# Films with (010) faces that contain carbon: surface energy and mean nearest-neighbour distance

This table covers 18 films with (010) faces that contain carbon. Its columns hold the surface energy and mean nearest-neighbour distance, which we obtain from MACE-MPA-0 calculations in MACE.

```
crystal         crystal structure    film  surface energy (J/m²)  mean nearest-neighbour distance (Å)
Si6GeC(010)                    Cm   9.1 Å                   1.03                               2.1272
ZrTa2C3(010)                 Pmmn   4.6 Å                   2.01                               2.1542
Hf2TiCN2(010)                Imm2   6.8 Å                   1.59                               2.1871
Mo2C(010)                    Pbcn  12.0 Å                   2.95                               2.0823
CsCN(010)                    Amm2   8.6 Å                   0.19                               1.8855
TiMo3CN(010)                 Imm2   4.2 Å                   2.01                               2.0815
ZrTa3C4(010)               P2_1/m   4.8 Å                   3.02                               2.1807
HfTi2CN2(010)                Immm   4.4 Å                   1.75                               2.1580
TaNb2C3(010)                 Immm   8.9 Å                   1.68                               2.1671
Ta2VCN2(010)                 Amm2  18.1 Å                   2.69                               1.9881
YNiC2(010)                   Amm2   9.0 Å                   2.12                               1.8050
Hf4CN(010)                   Cmmm  11.3 Å                   1.96                               2.2047
SiCO4(010)                     Cc   7.8 Å                  -0.06                               1.4153
Ta3CN2(010)                  Amm2   9.2 Å                   2.33                               2.0534
KCO2(010)                    Pbam   5.5 Å                   1.25                               1.6161
HfTa2V2C5(010)               Imm2   4.4 Å                   1.90                               2.0796
TaW2CN2(010)                 Amm2   4.4 Å                   2.17                               2.0844
Ta6CN5(010)                  Amm2   9.1 Å                   2.32                               2.0257
```

Here the surface energy gives no clear guide to the mean nearest-neighbour distance. Hf4CN(010) has the largest mean nearest-neighbour distance in the table, 2.2047 Å, and SiCO4(010) has the smallest mean nearest-neighbour distance, 1.4153 Å.